## Table of change in volume per atom and distance to the site's neighbours for point defects in crystals that contain zinc

Below you find the change in volume per atom and distance to the site's neighbours of 12 point defects in crystals that contain zinc. None of these values were measured. They were calculated with PET-OMat-S in UPET.

| crystal | crystal structure | defect | change in volume (%) | mean distance to neighbours (Å) |
|---|---|---|---|---|
| Zn2CdSe3 | P3m1 | Cu-doped, cell of 36 atoms | −2.0 | 2.416 |
| ZnCd3Se4 | P3m1 | 16.7% Al | −1.2 | 2.542 |
| Zn2TeSe | P-4m2 | Cl-doped, cell of 32 atoms | −0.4 | 2.710 |
| MgZnO2 | P3m1 | Cu-doped, cell of 32 atoms | −0.2 | 2.012 |
| Cu2ZnSnSe4 | I-42m | 12.5% Ge | 0.1 | 2.511 |
| ZnTe | wurtzite | Cr-doped, cell of 36 atoms | 0.3 | 2.709 |
| ZnO | I4/mmm | 12.5% Fe, −0.8% biaxial strain in the (001) plane | 0.5 | 2.173 |
| ZnS | zinc blende | As-doped, cell of 54 atoms | 1.0 | 2.504 |
| Rb2ZnNiCl6 | P-3m1 | Cs-doped, cell of 30 atoms | 1.3 | 3.694 |
| Th2Zn | I4/mcm | 12.5% Cd | 1.3 | 2.828 |
| Mg2ZnCdO4 | P4mm | Al-doped, cell of 32 atoms | 2.1 | 1.910 |
| Zn2Cd2SeS3 | Pm | 8.33% Sb | 2.5 | 2.636 |

The distance to the site's neighbours does not rise or fall in any clear way with the change in volume per atom. For these crystals, the two seem unrelated.